## Surface energy, band gap and work function across films that contain strontium

The table below lists surface energy, band gap and work function for 10 films that contain strontium. All values were calculated with PBE in VASP.

```
crystal          crystal structure    film  surface energy (J/m²)  band gap (eV)  work function (eV)
Sr3Ca(111)              Cu3Au type  13.6 Å                  0.356            0.0               2.640
SrNi2Ge2(100)               I4/mmm   8.4 Å                  0.973            0.0               3.893
BaSrPt2Sb6(110)               Amm2  10.6 Å                  0.249            0.0               3.742
Sr2Pb3(100)                 P4/mbm   8.4 Å                  0.489            0.0               3.261
SrSi(001)                     Cmcm   4.1 Å                  0.686            0.0               2.430
Sr2CuBr2O2(100)             I4/mmm   4.0 Å                  0.593            0.0               5.397
BaSrCuO3(100)                 Pmmn   7.4 Å                  0.967            0.0               2.237
SrGa2H2(11-20)               P-3m1   6.7 Å                  0.918            0.0               3.543
SrCo2SeC(100)                 I4mm   5.4 Å                  0.939            0.0               3.426
SrAu2(11-20)                P6/mmm   4.8 Å                  0.702            0.0               4.399
```

SrNi2Ge2(100) comes out with the highest surface energy, 0.973 J/m². At the other end is BaSrPt2Sb6(110), with 0.249 J/m². Knowing the surface energy of a crystal here tells you little about its work function. SrNi2Ge2(100) and BaSrCuO3(100) have nearly the same surface energy, 0.973 J/m² and 0.967 J/m². Their work function differs clearly, 3.893 eV against 2.237 eV.